Here are 16 crystals of space group I4mm, each with its minimum optical phonon frequency, maximum zone-centre phonon frequency without LO shift and mean nearest-neighbour distance. The numbers come from calculations with SevenNet-l3i5, run in SevenNet.

| crystal | min. optical phonon at Γ (cm⁻¹) | max. phonon at Γ, no LO shift (cm⁻¹) | mean nearest-neighbour distance (Å) |
|---|---|---|---|
| Ca3HfTiO7 | -155.7 | 727.12 | 2.09 |
| ZrRuPb2O6 | -123.5 | 821.74 | 2.17 |
| RbLaTiO4 | -133.6 | 865.60 | 2.20 |
| Sr3ScNbO7 | -121.5 | 725.78 | 2.14 |
| TiNbMo | 145.1 | 203.38 | 2.75 |
| BaSrIrO4 | 58.6 | 582.80 | 2.20 |
| TiSnPb2O6 | -63.5 | 743.05 | 2.11 |
| ScGaInN3 | -146.4 | 601.72 | 2.14 |
| SrCePdO4 | -138.3 | 644.62 | 2.13 |
| HfSnPb2O6 | -84.7 | 758.44 | 2.17 |
| CeNi2SiGe | 62.1 | 326.91 | 2.49 |
| SrCeNiO4 | -108.8 | 634.31 | 2.07 |
| BaCuSnSe4 | 21.0 | 222.30 | 2.76 |
| ZrSnPb2O6 | -86.6 | 745.44 | 2.17 |
| LaScZnO4 | -196.6 | 664.19 | 1.99 |
| HfWO5 | -167.0 | 975.04 | 1.90 |

At the top of the mean nearest-neighbour distance scale sits BaCuSnSe4, with 2.76 Å. At the bottom sits HfWO5, with 1.90 Å. The minimum optical phonon frequency and the mean nearest-neighbour distance mostly move together. A higher minimum optical phonon frequency usually comes with a larger mean nearest-neighbour distance. TiSnPb2O6 and RbLaTiO4 go against this tendency. TiSnPb2O6 has the higher minimum optical phonon frequency, -63.5 cm⁻¹ against -133.6 cm⁻¹. Yet its mean nearest-neighbour distance is smaller, 2.11 Å against 2.20 Å.

In the table, a negative frequency stands for an imaginary one. An imaginary frequency means the structure is not stable in this form.